**Computed values of distance to the site's neighbours, change in volume per atom and density of states near the Fermi level for point defects in crystals that contain lithium**

For 8 point defects in crystals that contain lithium, the table gives the distance to the site's neighbours, change in volume per atom and density of states near the Fermi level as calculated with PBEsol in VASP.

<table>
<tr><th>crystal</th><th>crystal structure</th><th>defect</th><th>mean distance to neighbours (Å)</th><th>change in volume (%)</th><th>DOS within 0.4 eV of the Fermi level (states/eV per atom)</th></tr>
<tr><td>LiB3C3</td><td>Amm2</td><td>N-doped, cell of 28 atoms</td><td>1.476</td><td>-0.7</td><td>0.314</td></tr>
<tr><td>Li2Si</td><td>R-3m</td><td>As-doped, cell of 24 atoms</td><td>2.370</td><td>-0.3</td><td>0.200</td></tr>
<tr><td>Li2GaAu</td><td>F-43m</td><td>Zn-doped, cell of 32 atoms</td><td>2.659</td><td>0.0</td><td>0.297</td></tr>
<tr><td>LiAl</td><td>I4_1/amd</td><td>Ga-doped, −0.75% biaxial strain in the (001) plane, cell of 32 atoms</td><td>2.730</td><td>0.7</td><td>0.201</td></tr>
<tr><td>NaLiPd6</td><td>C2/m</td><td>4.17% Pt, +2% biaxial strain in the (001) plane</td><td>2.739</td><td>0.1</td><td>0.985</td></tr>
<tr><td>Li3Ag</td><td>P6_3/mmc</td><td>16.7% Pd</td><td>2.758</td><td>-2.2</td><td>0.356</td></tr>
<tr><td>Li6AlCu</td><td>P-6m2</td><td>5.56% Ag</td><td>2.773</td><td>-1.8</td><td>0.366</td></tr>
<tr><td>SrLi2</td><td>cubic Laves</td><td>Na-doped, cell of 48 atoms</td><td>3.770</td><td>-1.2</td><td>0.777</td></tr>
</table>

The highest density of states near the Fermi level in the table belongs to NaLiPd6 with 4.17% Pt, the lowest density of states near the Fermi level to As-doped Li2Si. The density of states near the Fermi level and the distance to the site's neighbours mostly rise together: crystals with a higher density of states near the Fermi level usually show a larger distance to the site's neighbours. Compare N-doped LiB3C3 and Ga-doped LiAl: the first has the higher density of states near the Fermi level, 0.314 states/eV per atom against 0.201 states/eV per atom, but its distance to the site's neighbours is smaller, 1.476 Å against 2.730 Å.